The table below lists the transverse speed of sound and shear modulus of 11 crystals that contain lithium, which I calculated with PET-OMAD-S+D3(BJ) in UPET 0.3.1.

| crystal | transverse speed of sound (km/s) | shear modulus (GPa) |
|---|---|---|
| LiBr (wurtzite) | 1.2 | 5 |
| Na3LiVInO6 (P1) | 2.0 | 13 |
| LiBr (rock salt) | 2.4 | 22 |
| NaLi3VInO6 (P1) | 2.7 | 26 |
| LiGaSeS (P2/c) | 2.5 | 30 |
| LiGaSeS (P2/m) | 2.6 | 31 |
| NaLi2As (Heusler) | 3.2 | 32 |
| Li2BiAsO6 (R3) | 2.5 | 39 |
| Li2VBiO6 (R3) | 2.8 | 45 |
| LiTaO3 (P4/mbm) | 3.8 | 103 |
| LiAlSi2N4 (I-4) | 6.0 | 117 |

The shear modulus ranged from 5 GPa for LiBr (wurtzite) up to 117 GPa for LiAlSi2N4. There was a general tendency for a higher shear modulus to go with a higher transverse speed of sound. This did not hold for Li2BiAsO6 compared with NaLi3VInO6. With a higher shear modulus of 39 GPa against 26 GPa, Li2BiAsO6 still had a lower transverse speed of sound, 2.5 km/s against 2.7 km/s.

Whether all of these crystals can be made was not something the calculations could show, and a few exist only on paper.